For 9 crystals of space group Aem2 that contain arsenic, the density, lattice parameter b and lattice parameter a were calculated in VASP 6.6.1 with r2SCAN. The results are tabulated here. Mean atomic mass is taken from the formula, not from the calculations.

| crystal | density (g/cm³) | mean atomic mass (u) | b (Å) | a (Å) |
|---|---|---|---|---|
| CdPbAs2 | 6.468 | 117.36 | 8.83 | 8.797 |
| Cd2GeSnAs4 | 5.488 | 89.48 | 8.51 | 8.534 |
| GaInAs2 | 5.450 | 83.60 | 8.33 | 8.348 |
| ZnGeAs2 | 5.273 | 71.96 | 8.03 | 8.022 |
| MgIn2SnAs4 | 4.978 | 84.04 | 8.59 | 8.587 |
| MgZnSn2As4 | 4.903 | 78.35 | 8.43 | 8.432 |
| CuAg2AsS4 | 4.758 | 60.31 | 8.45 | 7.849 |
| MgGa2SiAs4 | 4.414 | 61.44 | 7.98 | 8.030 |
| Al2Ga2SbAs2P | 4.357 | 62.00 | 8.12 | 8.121 |

Where the lattice parameter a is larger, the mean atomic mass is usually higher too. One case against the trend: for MgIn2SnAs4 the lattice parameter a is 8.587 Å and the mean atomic mass is 84.04 u, for Cd2GeSnAs4 the lattice parameter a is 8.534 Å and the mean atomic mass is 89.48 u. The larger lattice parameter a here comes with the lower mean atomic mass.